Crystals that contain niobium compared by Debye temperature, maximum zone-centre phonon frequency without LO shift, shear modulus and volume per atom

Here are 17 crystals that contain niobium, each with its Debye temperature, maximum zone-centre phonon frequency without LO shift, shear modulus and volume per atom. None of these numbers is measured. They come from PET-MAD-S 1.6 calculations that I ran in UPET.

```
crystal            elastic Debye temperature (K)  max. phonon at Γ, no LO shift (cm⁻¹)  shear modulus (GPa)  volume per atom (Å³)
NbCu5 (P6_322)                            342.88                                 247.1                 51.0                  12.7
Nb5MoAs3C3 (P3m1)                         471.18                                 628.3                 94.6                  14.1
Nb8Au (I4/mmm)                            253.13                                 220.3                 37.5                  18.1
TiTaNb2N4 (R3m)                           507.47                                 576.9                103.4                  10.5
Ta2NbW5 (I4/mmm)                          288.28                                 217.1                 83.8                  16.6
NbMo3C2N2 (P3m1)                          664.23                                 624.2                166.1                  10.5
Nb2Mo3N5 (P-6m2)                          602.85                                 715.8                136.8                  10.4
Ta2NbRu4W (P4mm)                          247.53                                 207.7                 46.8                  15.6
TiNbPtRu (P4mm)                           296.32                                 276.9                 56.7                  15.6
Zr2TiNbN4 (P-6m2)                         737.47                                 670.5                177.8                  11.1
TaNb3Si3Ge (Pm)                           390.54                                 426.5                 69.2                  16.3
NbW6 (Fmmm)                               328.79                                 197.6                110.1                  16.2
TaNb2C3 (P-3m1)                           535.58                                 564.4                130.0                  11.3
TiNbAlC (R3m)                             596.78                                 658.1                100.8                  14.2
NbWSiC (P3m1)                             524.12                                 650.8                139.9                  13.1
Ta3NbC4 (C2/m)                            487.59                                 626.1                137.8                  11.1
NbMo4 (Fmmm)                              391.13                                 212.7                 87.1                  16.2
```

If I sort the table by shear modulus, Zr2TiNbN4 comes out on top at 177.8 GPa and Nb8Au at the bottom at 37.5 GPa. The shear modulus and the Debye temperature largely move in step: the higher the one, the higher the other, as a rule. The tendency does not hold for Ta3NbC4 compared with TiNbAlC. Although the shear modulus of Ta3NbC4 is higher (137.8 GPa against 100.8 GPa), its Debye temperature, 487.59 K, is lower than the 596.78 K of TiNbAlC. If I separate the 4 crystals that contain nitrogen from the others, their mean shear modulus comes to 146.0 GPa, compared with 88.1 GPa.